This table contains 9 magnesium interstitials with their gap between filled and empty levels and defect formation energy, calculated with PBEsol in Quantum ESPRESSO.

| crystal | crystal structure | defect | gap between filled and empty levels (eV) | defect formation energy (eV) |
|---|---|---|---|---|
| MgTi2GeO6 | R3 | Mg interstitial, cell of 41 atoms | 0.000 | 0.42 |
| MgGaInO4 | R3m | Mg interstitial, cell of 29 atoms | 0.000 | 2.38 |
| MgZn3O4 | P3m1 | Mg interstitial, −2% biaxial strain in the (0001) plane, cell of 33 atoms | 0.884 | 1.46 |
| MgZnO2 | P3m1 | Mg interstitial, cell of 37 atoms | 0.753 | 0.91 |
| MgCdTe2 | P3m1 | Mg interstitial, cell of 37 atoms | 0.418 | 0.57 |
| Mg2AsI | P3m1 | Mg interstitial, cell of 37 atoms | 0.000 | 2.21 |
| Mg2SiO4 | Pbam | Mg interstitial, cell of 29 atoms | 1.373 | 7.18 |
| Mg3SeS2 | I-4m2 | Mg interstitial, cell of 31 atoms | 0.622 | 2.89 |
| MgS | wurtzite | Mg interstitial, +1.6% biaxial strain in the (0001) plane, cell of 37 atoms | 0.000 | 6.09 |

In this table, gap between filled and empty levels does not follow defect formation energy in any clear way.

The defect energies assume neutral defects and exchange of atoms with the pure elements.